### Worked example with point defects in crystals that contain sulfur and their change in volume per atom and distance to the site's neighbours

Each row of the table below is one of 9 point defects in crystals that contain sulfur. The columns give the change in volume per atom and distance to the site's neighbours, which we calculated with PET-OMat-S in UPET.

\begin{tabular}{lrrrr}
\hline
crystal & crystal structure & defect & change in volume (\%) & mean distance to neighbours (Å) \\
\hline
Pb6Te2Se3S & C2/m & 11.1\% Cl & 1.046 & 3.256 \\
BaNa2S2 & P-3m1 & Se-doped, cell of 30 atoms & 0.976 & 3.079 \\
Re3SnTe4S4 & R3m & Bi-doped, cell of 48 atoms & 0.616 & 2.976 \\
ScS & rock salt & Te-doped, cell of 32 atoms & 2.869 & 2.833 \\
MgGeSeS & Pmm2 & Cu-doped, cell of 32 atoms & -1.547 & 2.787 \\
BeS & zinc blende & 12.5\% Br & 4.046 & 2.577 \\
Zn4TeSe2S & Pmm2 & As-doped, cell of 32 atoms & -1.376 & 2.414 \\
Mg2Hg2SeS3 & P3m1 & 12.5\% Al & -1.618 & 2.317 \\
Co3S4 & Fd-3m & Ga-doped, cell of 28 atoms & 3.283 & 2.302 \\
\hline
\end{tabular}

Sorting the crystals by distance to the site's neighbours did not put the change in volume per atom in any clear order.